Computed volume per atom and effective electron mass of crystals of space group P2_1/c

This table collects calculated values of volume per atom and effective electron mass for 14 crystals of space group P2_1/c. The calculations used r2SCAN as implemented in VASP.

```
crystal    volume per atom (Å³)  electron mass (mₑ)
Rb2SnI6                   44.43                0.56
K2SnBr6                   33.63                0.66
K2GeBr6                   31.44                0.56
BaPbS2                    31.21                0.29
InAgBr4                   29.45                0.58
Ba2Bi2O5                  18.83                0.59
IrAs2                     17.67                1.17
SrBiO3                    15.56                0.37
LaLuAl2O6                 12.89                1.46
NaBO2                     12.68                0.59
SiS2O6                    12.16                1.98
ZrSiO4                    10.06                1.03
HfSiO4                     9.90                1.37
TiSiO4                     9.06                1.56
```

The effective electron mass and the volume per atom broadly run in opposite directions. The tendency does not hold for K2SnBr6 and SrBiO3. Although the effective electron mass is larger for K2SnBr6, at 0.66 mₑ compared with 0.37 mₑ, its volume per atom of 33.63 Å³ is larger than the 15.56 Å³ of SrBiO3. A mean effective electron mass of 1.49 mₑ holds for the 4 crystals that contain silicon. The rest have a mean of 0.68 mₑ. With an effective electron mass of 0.58 mₑ, InAgBr4 is close to NaBO2 at 0.59 mₑ. Its volume per atom of 29.45 Å³, however, lies well apart from the 12.68 Å³ of NaBO2.